Calculated band gaps of crystals that contain calcium

For 8 crystals that contain calcium, the band gaps were calculated with HSE06 in VASP 6.6.1. The values are collected in the following table. The crystal structures used in these calculations had previously been relaxed with PBE. Unlike the other columns, the mean atomic mass is obtained from the formula rather than from the calculations. Not all of these crystals are necessarily accessible in practice. The calculations do not address this, and some exist only on paper.

\begin{tabular}{lrrr}
\hline
crystal & structure & band gap (eV) & mean atomic mass (u) \\
\hline
CaB2C2 & I4/mcm & 1.033 & 17.1 \\
CaLi2I4 & P-42m & 5.048 & 80.2 \\
CaTiO3 & Imma & 3.604 & 27.2 \\
BaCa3S & Pm-3m & 0.000 & 57.9 \\
CaCdAsCl & P-6m2 & 0.654 & 65.7 \\
CaHgPbSe3 & P-6 & 0.716 & 114.1 \\
CaLa2SnO6 & R-3 & 5.449 & 53.3 \\
Ba2SrCaTi4O12 & I4/mmm & 3.172 & 39.3 \\
\hline
\end{tabular}

The largest band gap in the table belongs to CaLa2SnO6 (5.449 eV), the smallest to BaCa3S (0.000 eV). Here the mean atomic mass varies without clear regard to the band gap. Of the crystals in the table, 3 contain oxygen. Their mean band gap is 4.075 eV, against 1.490 eV for the others.